Each row gives lattice parameter c and density for one of 9 crystals with the hcp structure. The values come from PW91 calculations in VASP 6.6.1.

| crystal | c (Å) | density (g/cm³) |
|---|---|---|
| Mg | 5.199 | 1.76 |
| Zr | 5.185 | 6.49 |
| Sc | 5.145 | 3.05 |
| Hf | 5.054 | 13.23 |
| Li | 4.987 | 0.57 |
| Ti | 4.637 | 4.61 |
| Re | 4.492 | 20.53 |
| Co | 4.019 | 9.08 |
| Be | 3.564 | 1.89 |

In this table the lattice parameter c and the density show no clear relation. For Re the density is 20.53 g/cm³, the highest value here. For Li it is 0.57 g/cm³, the lowest value.